Here we compare 7 point defects in crystals that contain chlorine. For each, the table gives the maximum gap near the Fermi level and defect formation energy. These were calculated with PBEsol, using CP2K 2026.2.

| crystal | crystal structure | defect | max. gap near the Fermi level (eV) | defect formation energy (eV) |
|---|---|---|---|---|
| AgCl | rock salt | Li interstitial, cell of 33 atoms | 0.44 | -1.3 |
| ZrHfN2Cl2 | – | N vacancy (next to 3 Hf and 1 Zr), sheet, cell of 23 atoms | 1.15 | 3.8 |
| Sc2BiClO4 | P4/mmm | Bi vacancy, cell of 31 atoms | 1.88 | 5.6 |
| Cs2AlAgCl6 | Fm-3m | Ag vacancy, cell of 39 atoms | 2.51 | 0.7 |
| Bi2BrClO2 | – | Br-on-Cl antisite, sheet, cell of 24 atoms | 2.62 | 0.3 |
| PbClF | P4/nmm | Pb vacancy, cell of 23 atoms | 3.27 | 5.8 |
| CaH2CClO3 | C2/m | Ca vacancy, cell of 31 atoms | 3.53 | 8.4 |

The defect formation energy and the maximum gap near the Fermi level tend to go together. A higher defect formation energy mostly comes with a larger maximum gap near the Fermi level. One exception is the N vacancy in ZrHfN2Cl2 against the Br-on-Cl antisite in Bi2BrClO2. The N vacancy in ZrHfN2Cl2 has the higher defect formation energy (3.8 eV against 0.3 eV). Yet its maximum gap near the Fermi level is smaller: 1.15 eV against 2.62 eV. The maximum gap near the Fermi level is largest for the Ca vacancy in CaH2CClO3 (3.53 eV). It is smallest for the Li interstitial in AgCl (0.44 eV).